# Films with (001) faces: work function and surface energy

Here are 18 films with (001) faces, each with its work function and surface energy as calculated with r2SCAN in the unnamed code.

```
crystal        crystal structure    film  work function (eV)  surface energy (J/m²)
HfCo4Ge6(001)              I-42m   4.3 Å                5.06                    1.6
RuSi(001)                  P2_13   7.1 Å                4.65                    2.3
W2MoSi6(001)                C2/m  13.4 Å                3.98                    2.9
ZrN(001)               rock salt   6.8 Å                2.04                    1.6
WGe(001)                   P2_13   7.5 Å                4.31                    1.8
TiN(001)               rock salt   8.4 Å                2.65                    1.5
HfTa2C3(001)                Immm   4.8 Å                4.25                    4.1
ThRu2B2(001)                Fddd  10.0 Å                3.18                    2.2
AlPd8(001)                I4/mmm   3.9 Å                4.94                    1.8
V3Cu2(001)                I4/mmm   6.9 Å                4.57                    2.3
Ti2N(001)                 rutile   4.5 Å                3.43                    2.8
Ta4NbC4(001)                I4/m   8.9 Å                3.69                    2.0
MgAl2Cu(001)                Cmcm   3.5 Å                4.15                    1.6
Cu2AgSn(001)                Cmcm   4.4 Å                4.44                    0.9
Pd(001)                      fcc  11.7 Å                5.11                    1.8
LaRhSi(001)                P2_13   9.5 Å                3.18                    1.4
La(001)                      fcc  10.3 Å                2.67                    0.8
Au2Pd(001)                I4/mmm  12.1 Å                5.12                    1.2
```

The surface energy is highest for HfTa2C3(001) (4.1 J/m²) and lowest for La(001) (0.8 J/m²). In this set, the surface energy and the work function seem to vary independently of each other.